The following table contains calculated values of Fermi velocity and maximum zone-centre phonon frequency without LO shift for 17 crystals with the Heusler structure. The calculations were carried out in GPAW 26.7.0 with PBEsol. The mean atomic mass is not calculated in the same way as the other columns. It is obtained from the formula alone.

| crystal | mean atomic mass (u) | mean Fermi velocity (×10⁵ m/s) | max. phonon at Γ, no LO shift (cm⁻¹) |
|---|---|---|---|
| AlRu2W | 103.24 | 2.589 | 316.8 |
| Mg2CdCu | 56.14 | 12.144 | 241.9 |
| MgZn2Au | 88.01 | 13.964 | 250.7 |
| LiIn2Pt | 107.92 | 10.873 | 314.4 |
| Li2CdPb | 83.37 | 10.552 | 292.7 |
| BeAgPt2 | 126.76 | 9.954 | 234.5 |
| Sc2ZnIr | 86.88 | 5.182 | 258.5 |
| MgZn2Hg | 88.91 | 13.185 | 201.2 |
| LiCd2Pt | 106.71 | 10.591 | 325.4 |
| NiPt2Ru | 137.48 | 2.658 | 189.2 |
| TaFe2W | 119.12 | 3.075 | 212.0 |
| TiAl2Ru | 50.73 | 2.539 | 345.9 |
| Li2AlAg | 37.18 | 10.481 | 409.3 |
| Al2CoRh | 53.95 | 3.749 | 349.2 |
| Li2TiAl | 22.18 | 3.343 | 473.1 |
| SrTlHg2 | 173.30 | 8.796 | 113.6 |
| FeRu2Pb | 116.30 | 3.696 | 194.7 |

When the crystals are compared in pairs, the one with the higher mean atomic mass usually has the lower maximum zone-centre phonon frequency without LO shift. Not all crystals follow the trend, as LiCd2Pt and Mg2CdCu show. The mean atomic mass is higher for LiCd2Pt (106.71 u versus 56.14 u), but the maximum zone-centre phonon frequency without LO shift of LiCd2Pt, 325.4 cm⁻¹, is higher than that of Mg2CdCu, 241.9 cm⁻¹. The highest maximum zone-centre phonon frequency without LO shift in the table is found for Li2TiAl (473.1 cm⁻¹), and the lowest maximum zone-centre phonon frequency without LO shift for SrTlHg2 (113.6 cm⁻¹). When the mean maximum zone-centre phonon frequency without LO shift is taken separately, 378.9 cm⁻¹ is obtained for the 5 crystals that contain aluminium and 235.7 cm⁻¹ for the others.